Using the unnamed code with rVV10, we computed mean nearest-neighbour distance, electron affinity and ionisation energy for 9 sheets that contain molybdenum. The values follow.

| crystal | form | mean nearest-neighbour distance (Å) | electron affinity (eV) | ionisation energy (eV) |
|---|---|---|---|---|
| MoO3 | single layer | 1.7763 | 6.8 | 8.6 |
| ZnMoO4 | 2 layers | 1.8529 | 5.0 | 7.7 |
| MoS2 | 2 layers | 2.4350 | 4.5 | 5.6 |
| MoSeS | 3 layers | 2.4768 | 4.3 | 5.3 |
| WMoTe2S2 | single layer | 2.5434 | 4.1 | 5.2 |
| MoSe2 | 3 layers | 2.5686 | 4.2 | 5.2 |
| MoTeSe | single layer | 2.6404 | 3.9 | 5.1 |
| MoTe2 | 3 layers | 2.7643 | 4.1 | 4.9 |
| WMoTe4 | 2 layers | 2.7647 | 3.9 | 4.9 |

Broadly, a crystal with a larger mean nearest-neighbour distance has a lower ionisation energy. Values of mean nearest-neighbour distance run from 1.7763 Å (MoO3) up to 2.7647 Å (WMoTe4).